Below are the density of states near the Fermi level, density and mean nearest-neighbour distance of 13 crystals of four elements. None of these numbers are measured. They come from PBE calculations done in VASP 6.6.1.

\begin{tabular}{lrrrr}
\hline
crystal & structure & DOS within 0.2 eV of the Fermi level (states/eV per atom) & density (g/cm³) & mean nearest-neighbour distance (Å) \\
\hline
ZrHfAlN3 & P3m1 & 0.2 & 8.6 & 2.159 \\
NiIrSiGe & Pmn2\_1 & 0.2 & 10.2 & 2.388 \\
Ga3SbPN & Imm2 & 0.2 & 5.2 & 2.272 \\
NbCrWSi6 & I4mm & 0.2 & 6.8 & 2.549 \\
PtIrRu2Si4 & Pm & 0.3 & 10.3 & 2.436 \\
VW2Si5Ge & I4mm & 0.3 & 8.5 & 2.596 \\
Na4Hg2SbAs & Amm2 & 0.3 & 5.4 & 3.051 \\
ZrVWC2 & R3m & 0.3 & 9.4 & 2.141 \\
CuAgAu2Sn4 & P2/m & 0.3 & 9.5 & 2.777 \\
MgZn2CuO4 & Cm & 0.4 & 4.8 & 1.983 \\
CoCuGe2O6 & R3 & 0.5 & 5.9 & 1.923 \\
Ti3Ir3Si2Ge & P-62m & 0.7 & 10.4 & 2.510 \\
SrZrRu2Si2 & P4mm & 0.8 & 5.8 & 2.615 \\
\hline
\end{tabular}

For these crystals, knowing the density does not help much in guessing the mean nearest-neighbour distance. Looking at the density, the range runs from 4.8 g/cm³ for MgZn2CuO4 up to 10.4 g/cm³ for Ti3Ir3Si2Ge. CoCuGe2O6 and SrZrRu2Si2 almost match in density (5.9 g/cm³, 5.8 g/cm³), and still the mean nearest-neighbour distance separates them clearly (1.923 Å, 2.615 Å).